The table below lists the substitution energy and density of states near the Fermi level of 9 point defects in crystals that contain magnesium, calculated with LDA in VASP.

```
crystal     crystal structure                      defect  substitution energy (eV)  DOS within 0.4 eV of the Fermi level (states/eV per atom)
MgSc4Al2Cd               R-3m  In-doped, cell of 32 atoms                     -0.81                                                      0.683
BaMg14Ga                 Amm2  Li-doped, cell of 32 atoms                     -0.16                                                      0.458
Mg4P2Se                P4/mmm  Te-doped, cell of 28 atoms                      1.47                                                      0.413
MgAl2InSi2             Pmn2_1  Sb-doped, cell of 24 atoms                      0.12                                                      0.344
MgAg2                    Immm  Li-doped, cell of 27 atoms                      0.08                                                      0.266
MgHfP2                   R-3m  Ge-doped, cell of 28 atoms                      1.84                                                      0.247
Mg2PtSi              P6_3/mmc  Cu-doped, cell of 32 atoms                      2.58                                                      0.246
MgB2                   P6/mmm  Al-doped, cell of 24 atoms                      2.72                                                      0.232
Mg2SnPCl3              P4/mmm  Si-doped, cell of 28 atoms                      0.91                                                      0.100
```

Where density of states near the Fermi level is higher, substitution energy is usually lower. Against the tendency, Te-doped Mg4P2Se shows a higher density of states near the Fermi level than Li-doped MgAg2 (0.413 states/eV per atom vs. 0.266 states/eV per atom), while its substitution energy is higher (1.47 eV vs. 0.08 eV). Of all entries, Al-doped MgB2 has the highest substitution energy at 2.72 eV, while In-doped MgSc4Al2Cd has the lowest at -0.81 eV.